## Calculated change in volume per atom and density of states near the Fermi level of point defects in crystals that contain germanium

The change in volume per atom and density of states near the Fermi level of 11 point defects in crystals that contain germanium were calculated with PBEsol in the unnamed plane-wave code, and the results are collected in the following table.

```
crystal    crystal structure                      defect  change in volume (%)  DOS within 0.4 eV of the Fermi level (states/eV per atom)
SiGeSn                  P3m1                     12.5% B                -3.750                                                       0.14
ThGe2                   Cmmm                      10% Ba                 1.813                                                       0.43
Ti4Co7Ge6              Im-3m  As-doped, cell of 34 atoms                 0.021                                                       0.81
ThGeSe                I4/mmm                      25% Cl                -0.835                                                       0.31
Ge                   diamond  Mg-doped, cell of 54 atoms                 0.763                                                       0.12
Fe3Ge               P6_3/mmc  Co-doped, cell of 24 atoms                -0.256                                                       0.89
SiGe2Sn               Pmn2_1  Ga-doped, cell of 32 atoms                -1.533                                                       0.10
W2MoSi5Ge                 Cm  Pb-doped, cell of 36 atoms                 2.036                                                       0.16
Si7Ge4C                   Cm                    8.33% Ga                -0.138                                                       0.13
Cu2GeS3                 Imm2  Bi-doped, cell of 30 atoms                 2.659                                                       0.28
Si3Ge2C                   Cm                      25% As                 0.491                                                       0.19
```

The density of states near the Fermi level ranges from 0.10 states/eV per atom for Ga-doped SiGe2Sn up to 0.89 states/eV per atom for Co-doped Fe3Ge. In this set of crystals, knowing the change in volume per atom tells us little about the density of states near the Fermi level.